Calculated formation energy and lattice parameter a of crystals of the NiAs type

Calculations with optB86b-vdW in VASP gave the formation energy and lattice parameter a shown here. The table contains 13 crystals of the NiAs type. The mean atomic mass is not a result of the calculations. It follows from the formula.

```
crystal  formation energy (eV/atom)   a (Å)  mean atomic mass (u)
NbN                           −1.26  2.9694                    53
TaN                           −1.14  2.9573                    97
ZrTe                          −0.89  3.7174                   109
BeS                           −0.75  3.2971                    21
InS                           −0.51  3.8428                    73
PdSi                          −0.37  3.6556                    67
NiSn                          −0.29  3.9550                    89
TaSi                          −0.26  3.0315                   105
AuSn                          −0.18  4.3645                   158
InSn                           0.08  4.5386                   117
SiSn                           0.35  3.8522                    73
SiC                            0.50  2.8693                    20
SiPb                           0.56  3.9332                   118
```

InSn has the largest lattice parameter a, with 4.5386 Å. SiC has the smallest, with 2.8693 Å. In most cases, the crystal with the higher mean atomic mass also has the larger lattice parameter a. Some pairs break this pattern. TaN and PdSi go against this tendency. TaN has the higher mean atomic mass of the two (97 u against 67 u). Yet its lattice parameter a is smaller (2.9573 Å against 3.6556 Å). Among the crystals, 4 contain tin. Their mean lattice parameter a is 4.1776 Å, against 3.3637 Å for the rest.